Below are the longitudinal speed of sound, heat capacity at 300 K and Grüneisen parameter of 11 crystals that contain nickel. They were calculated with VASP, using PBEsol.

```
crystal,longitudinal speed of sound (km/s),isobaric heat capacity at 300 K (J/(K·mol of atoms)),Grüneisen parameter at 300 K
MgNiBi (half-Heusler),3.94,25,1.7
NiBiSe (P2_13),4.02,25,1.7
NiCu2Hg (P4/mmm),4.39,25,2.4
SrNi2Ge2 (I4/mmm),4.48,25,1.9
HfTi3Ni4Sn4 (P-43m),5.37,23,1.6
CdNi3C (Pm-3m),5.83,22,1.8
Ni8WMo (P4/m),5.98,24,1.9
YNi2Si2 (I4/mmm),6.43,23,1.7
LiNi2Si (Heusler),6.47,21,1.7
MgNi3C (Pm-3m),6.51,22,1.5
TiAlNiRu (P4mm),6.65,23,1.8
```

The highest longitudinal speed of sound was found for TiAlNiRu, at 6.65 km/s. The lowest longitudinal speed of sound belonged to MgNiBi, at 3.94 km/s. Crystals with a higher heat capacity at 300 K mostly had a lower longitudinal speed of sound. One exception was TiAlNiRu: its heat capacity at 300 K was higher than that of CdNi3C (23 J/(K·mol of atoms) against 22 J/(K·mol of atoms)), yet its longitudinal speed of sound was higher (6.65 km/s against 5.83 km/s). Another exception was found for Ni8WMo and HfTi3Ni4Sn4. The heat capacity at 300 K of Ni8WMo, 24 J/(K·mol of atoms), was higher than that of HfTi3Ni4Sn4, 23 J/(K·mol of atoms), but the longitudinal speed of sound of Ni8WMo, 5.98 km/s, was higher than that of HfTi3Ni4Sn4, 5.37 km/s.